Comparing crystals of space group Cmmm by density, formation energy and mean nearest-neighbour distance

This page gives calculated density, formation energy and mean nearest-neighbour distance for 13 crystals of space group Cmmm. The calculations were done in SevenNet at the SevenNet-0 level. The mean atomic mass in the table comes straight from the formula, not from the calculations.

| crystal | mean atomic mass (u) | density (g/cm³) | formation energy (eV/atom) | mean nearest-neighbour distance (Å) |
|---|---|---|---|---|
| Ge3SnTe4 | 105.88 | 6.170 | -0.15 | 3.02 |
| VCoS4 | 39.69 | 4.167 | -0.44 | 2.23 |
| Ba3Zr2SnO9 | 57.14 | 6.258 | -2.94 | 2.28 |
| BaSr2Ti3O9 | 40.01 | 5.291 | -3.16 | 2.14 |
| Ta2Se5 | 108.11 | 6.097 | -0.46 | 2.51 |
| Ta2S5 | 74.60 | 4.973 | -0.72 | 2.35 |
| Sb3O7F | 45.12 | 6.018 | -1.37 | 1.98 |
| AgMo3 | 98.93 | 10.147 | 0.26 | 2.72 |
| TiW3 | 149.85 | 15.313 | -0.09 | 2.71 |
| Ru3PbO8 | 53.20 | 7.478 | -0.98 | 1.99 |
| TiAuPd | 117.09 | 11.814 | -0.55 | 2.76 |
| Ti4CN3 | 30.69 | 5.237 | -1.61 | 2.13 |
| Ta2O5 | 63.13 | 7.410 | -2.89 | 1.95 |

In terms of mean nearest-neighbour distance, Ta2O5 sits at the low end with 1.95 Å and Ge3SnTe4 at the high end with 3.02 Å. On the whole, the mean atomic mass and the mean nearest-neighbour distance go up together: a higher mean atomic mass tends to come with a larger mean nearest-neighbour distance. Ta2O5 and VCoS4 do not follow this. The mean atomic mass of Ta2O5 is higher (63.13 u versus 39.69 u), but its mean nearest-neighbour distance of 1.95 Å is smaller than the 2.23 Å of VCoS4.